The table below lists the substitution energy, distance to the site's neighbours and change in volume per atom of 9 tin-doped crystals, all calculated with PBE+D3(BJ) in GPAW.

| crystal | crystal structure | defect | substitution energy (eV) | mean distance to neighbours (Å) | change in volume (%) |
|---|---|---|---|---|---|
| Bi2Sb2Te5Se | Cm | Sn-doped, cell of 30 atoms | 0.056 | 3.104 | -0.975 |
| Ga3InTe4 | P3m1 | Sn-doped, cell of 32 atoms | 0.698 | 2.834 | -0.001 |
| GaInTeSe | P-6m2 | Sn-doped, −0.5% biaxial strain in the (0001) plane, cell of 32 atoms | 0.984 | 2.730 | 0.601 |
| Ga3InSe4 | P3m1 | Sn-doped, cell of 48 atoms | 1.111 | 2.698 | 0.310 |
| InS | P6_3/mmc | Sn-doped, cell of 32 atoms | 1.170 | 2.671 | 0.830 |
| Ga2SeS | P-6m2 | Sn-doped, cell of 32 atoms | 1.569 | 2.634 | 1.034 |
| RhAsI | P3m1 | Sn-doped, cell of 27 atoms | 0.007 | 2.610 | 1.584 |
| Al4TeSeS2 | P3m1 | Sn-doped, cell of 32 atoms | 1.616 | 2.605 | 0.937 |
| Ga3InS4 | P3m1 | Sn-doped, cell of 32 atoms | 1.649 | 2.601 | 1.784 |

As a rule, though not without exceptions, the crystals whose distance to the site's neighbours is larger have a lower substitution energy. Look at Sn-doped GaInTeSe and Sn-doped RhAsI to see that the rule is not strict: Sn-doped GaInTeSe has a larger distance to the site's neighbours (2.730 Å against 2.610 Å), but a higher substitution energy (0.984 eV against 0.007 eV). Sn-doped Ga3InS4 stands out with the highest substitution energy in the table (1.649 eV), while the lowest substitution energy belongs to Sn-doped RhAsI (0.007 eV). The defect energies in this report are for neutral defects, with atoms exchanged with the pure elements.